## Density, mean nearest-neighbour distance and minimum optical phonon frequency of crystals of space group C2/m

We used SevenNet with SevenNet-l3i5+D3(BJ) to calculate the density, mean nearest-neighbour distance and minimum optical phonon frequency of 16 crystals of space group C2/m, and the table summarizes what came out.

| crystal | density (g/cm³) | mean nearest-neighbour distance (Å) | min. optical phonon at Γ (cm⁻¹) |
|---|---|---|---|
| CaMgH4O4 | 2.4 | 1.2227 | -335.8 |
| YGaN2 | 6.3 | 2.0765 | -138.7 |
| LaMg2TaO6 | 5.7 | 2.0116 | -111.8 |
| CuBiCl4 | 4.5 | 2.6255 | -83.9 |
| LaTaSn2O6 | 7.0 | 2.0951 | -76.3 |
| AgSO3F | 3.9 | 1.6275 | 17.0 |
| AgBiCl4 | 4.6 | 2.7261 | 23.8 |
| As2Te3 | 6.4 | 2.7531 | 35.3 |
| ZrHf2S6 | 5.4 | 2.5397 | 53.0 |
| As2Se3 | 5.6 | 2.5291 | 55.0 |
| LiBiCl4 | 3.9 | 2.6261 | 61.3 |
| LaAlCu2O4 | 5.4 | 1.9034 | 96.7 |
| ScInN2 | 6.5 | 2.2758 | 109.1 |
| MgZnH4O4 | 3.3 | 1.1993 | 133.8 |
| Al4GeO8 | 3.9 | 1.8042 | 162.3 |
| Sc4AlN5 | 4.3 | 2.1633 | 172.0 |

Sc4AlN5 stands out with the highest minimum optical phonon frequency, 172.0 cm⁻¹, whereas the lowest value, -335.8 cm⁻¹, is found for CaMgH4O4. Within this table, the density and the minimum optical phonon frequency show no clear relation to each other.

Where the phonon table shows a negative frequency, this denotes an imaginary frequency, so the structure cannot be considered stable in this form. Whether every one of these crystals can actually be made is not something these calculations show, and some are known only on paper.